## Table of maximum shift of a host atom, defect formation energy, outward shift of the neighbours and gap between filled and empty levels for fluorine vacancies

The table below collects the maximum shift of a host atom, defect formation energy, outward shift of the neighbours and gap between filled and empty levels for 10 fluorine vacancies. Every value comes from a PBEsol calculation carried out in the unnamed code.

```
crystal	crystal structure	defect	max. shift of a host atom (Å)	defect formation energy (eV)	mean outward shift of neighbours (Å)	gap between filled and empty levels (eV)
CaF2	fluorite	F vacancy, cell of 23 atoms	0.02	0.684	0.017	0.70
BaCuF4	Cmc2_1	F vacancy (site 3 of 4), cell of 23 atoms	0.74	2.514	-0.093	0.09
CdPtF6	R-3	F vacancy, cell of 31 atoms	0.32	3.487	-0.134	0.89
MnNiF4	Cmmm	F vacancy (next to 1 Mn and 2 Ni), cell of 23 atoms	0.10	4.328	0.004	0.47
CoF2	P4_2/mnm	F vacancy, −1.6% biaxial strain in the (001) plane, cell of 23 atoms	0.09	4.449	-0.059	0.00
PaNa3F8	I4/mmm	F vacancy, cell of 23 atoms	0.39	4.597	-0.051	0.00
MgZn3F8	Immm	F vacancy (site 2 of 3), cell of 35 atoms	0.05	5.346	-0.035	0.00
LaOF	R-3m	F vacancy, cell of 23 atoms	0.03	6.322	-0.012	0.65
LaH2F	P6/mmm	F vacancy, cell of 31 atoms	0.42	6.414	0.045	0.42
RbBF4	Cmcm	F vacancy (site 2 of 2), cell of 35 atoms	0.16	6.511	-0.072	1.51
```

There is no evident connection between the gap between filled and empty levels and the maximum shift of a host atom of the crystals listed here. The defects considered here are neutral, with energies given for atoms exchanged with the pure elements.